## Table of density and volume per atom for crystals of space group R3m

The table lists density and volume per atom for 7 crystals of space group R3m, calculated at the PBE level with the unnamed code. The formula alone fixes the mean atomic mass, so this column is not a computed result.

| crystal | density (g/cm³) | mean atomic mass (u) | volume per atom (Å³) |
|---|---|---|---|
| ScAlCdO4 | 4.864 | 35.5 | 12.11 |
| Si3Ge2Sn2C3 | 4.865 | 50.3 | 17.17 |
| Na2Nb2Te3O3 | 5.117 | 66.3 | 21.50 |
| AlGa3As2P2 | 4.182 | 56.0 | 22.23 |
| ZnHgSe2 | 6.526 | 106.0 | 26.96 |
| InTlP2 | 5.757 | 95.3 | 27.49 |
| GaInSb2 | 5.333 | 107.0 | 33.32 |

The densities span 4.182 g/cm³ (AlGa3As2P2) to 6.526 g/cm³ (ZnHgSe2). Where the mean atomic mass is higher, the density is mostly higher too. AlGa3As2P2 and ScAlCdO4 go against this tendency: AlGa3As2P2 has the higher mean atomic mass (56.0 u against 35.5 u), yet its density is lower (4.182 g/cm³ against 4.864 g/cm³). The lower density of AlGa3As2P2 compared with ScAlCdO4 comes from looser packing, not from lighter atoms. The volume per atom is 22.23 Å³ against 12.11 Å³, which outweighs the heavier atoms of AlGa3As2P2.